The elastic constant C33 and shear modulus of crystals of space group I-4 from calculation

Listed below are the elastic constant C33 and shear modulus of 7 crystals of space group I-4. All values were calculated with PET-OMAD-S in UPET 0.3.1.

\begin{tabular}{lrr}
\hline
crystal & C33 (GPa) & shear modulus (GPa) \\
\hline
InCuSn2P4 & 98 & 31 \\
Cd2SiGeAs4 & 81 & 29 \\
ZnCuAgSiS4 & 108 & 28 \\
Zn4TeSe2S & 84 & 28 \\
AlGaAg2S4 & 82 & 19 \\
CaAl2Se4 & 23 & 14 \\
CaGa2Se4 & 24 & 14 \\
\hline
\end{tabular}

In general, the shear modulus is higher for crystals whose elastic constant C33 is higher. Against this tendency, ZnCuAgSiS4 has a higher elastic constant C33 than Cd2SiGeAs4 (108 GPa and 81 GPa) and still a lower shear modulus (28 GPa and 29 GPa). A pair with similar elastic constant C33 but clearly different shear modulus is Cd2SiGeAs4 (81 GPa, 29 GPa) and AlGaAg2S4 (82 GPa, 19 GPa).